Calculated volume per atom and density of states near the Fermi level of crystals of space group P-4m2

The following table contains the volume per atom and density of states near the Fermi level of 8 crystals of space group P-4m2. None of the values are measured. They were obtained from calculations with PBEsol in GPAW. Unlike the other columns, the mean atomic mass is not calculated but is fixed by the chemical formula.

| crystal | mean atomic mass (u) | volume per atom (Å³) | DOS within 0.2 eV of the Fermi level (states/eV per atom) |
|---|---|---|---|
| Co2Ni3Ru3 | 74.6 | 11.549 | 1.5 |
| TaCo3Ru3Mo | 94.6 | 12.793 | 0.9 |
| Al2Ni2CuRu | 56.0 | 14.760 | 0.8 |
| TiCo3Ir3Mo | 112.2 | 12.753 | 0.7 |
| Li2CoSe2 | 46.2 | 19.191 | 0.5 |
| CdCoO2 | 50.8 | 13.390 | 0.5 |
| Li2CrSe2 | 44.8 | 20.628 | 0.4 |
| LaNbSe4 | 91.3 | 24.962 | 0.3 |

As a rule, though not without exceptions, the crystals whose density of states near the Fermi level is higher are those whose volume per atom is smaller. The comparison of TaCo3Ru3Mo with TiCo3Ir3Mo runs against this pattern. Although TaCo3Ru3Mo has a higher density of states near the Fermi level (0.9 states/eV per atom versus 0.7 states/eV per atom), its volume per atom of 12.793 Å³ is larger than that of TiCo3Ir3Mo (12.753 Å³). The 3 crystals that contain selenium have a mean volume per atom of 21.594 Å³, compared with 13.049 Å³ for the others.